For 9 crystals of space group Immm, the table gives the minimum direct gap, mean nearest-neighbour distance and density as calculated in VASP at the r2SCAN level.

| crystal | minimum direct gap (eV) | mean nearest-neighbour distance (Å) | density (g/cm³) |
|---|---|---|---|
| GaSnF5 | 4.4 | 1.952 | 4.27 |
| SrMg2O3 | 4.1 | 2.120 | 4.18 |
| ZrHf2O6 | 4.1 | 2.181 | 9.34 |
| LiC | 4.0 | 1.725 | 1.36 |
| HfTi3O8 | 2.5 | 1.965 | 5.69 |
| YAl2N3 | 2.5 | 2.065 | 4.83 |
| ScGa2N3 | 2.2 | 2.111 | 6.16 |
| Sc2TeS2 | 1.6 | 2.640 | 3.70 |
| Ge3PbO8 | 1.1 | 1.912 | 7.29 |

The density is highest for ZrHf2O6, at 9.34 g/cm³, and lowest for LiC, at 1.36 g/cm³. In this table the density and the minimum direct gap show no clear relation. The 4 crystals that contain oxygen have a mean density of 6.62 g/cm³, the others a mean of 4.06 g/cm³.